# Calculated outward shift of the neighbours, maximum shift of a host atom and maximum gap near the Fermi level of point defects in crystals that contain cadmium

The table lists the outward shift of the neighbours, maximum shift of a host atom and maximum gap near the Fermi level of 6 point defects in crystals that contain cadmium. All values were calculated with PBE+D4 in CP2K.

| crystal | crystal structure | defect | mean outward shift of neighbours (Å) | max. shift of a host atom (Å) | max. gap near the Fermi level (eV) |
|---|---|---|---|---|---|
| MgZn2CdO4 | Pm | O vacancy (site 4 of 4), cell of 31 atoms | -0.211 | 0.385 | 1.64 |
| ZnCd2Te2Se | P3m1 | Te vacancy (next to 1 Cd and 3 Zn), cell of 23 atoms | -0.114 | 1.034 | 0.87 |
| Cd8Te6SeS | Pmm2 | Cd vacancy (next to 1 Se and 3 Te), cell of 31 atoms | -0.368 | 0.418 | 0.66 |
| Cd4Te2SeS | R3m | Se vacancy, cell of 31 atoms | -0.200 | 0.988 | 0.38 |
| Cd5HgTe3S3 | Pm | Cd vacancy (site 2 of 5), cell of 23 atoms | -0.368 | 1.258 | 0.35 |
| Cd3Hg2Te3Se2 | R3m | Se vacancy (next to 1 Cd and 3 Hg), cell of 29 atoms | -0.068 | 1.809 | 0.35 |

A mean maximum gap near the Fermi level of 0.46 eV is found for the 3 crystals that contain sulfur. The other crystals give a mean of 0.95 eV. Where the maximum gap near the Fermi level is larger, the maximum shift of a host atom is usually smaller. The Te vacancy in ZnCd2Te2Se runs against this tendency when compared with the Cd vacancy in Cd8Te6SeS. Its maximum gap near the Fermi level is larger, with 0.87 eV as opposed to 0.66 eV. Its maximum shift of a host atom, however, is larger, with 1.034 Å as opposed to 0.418 Å.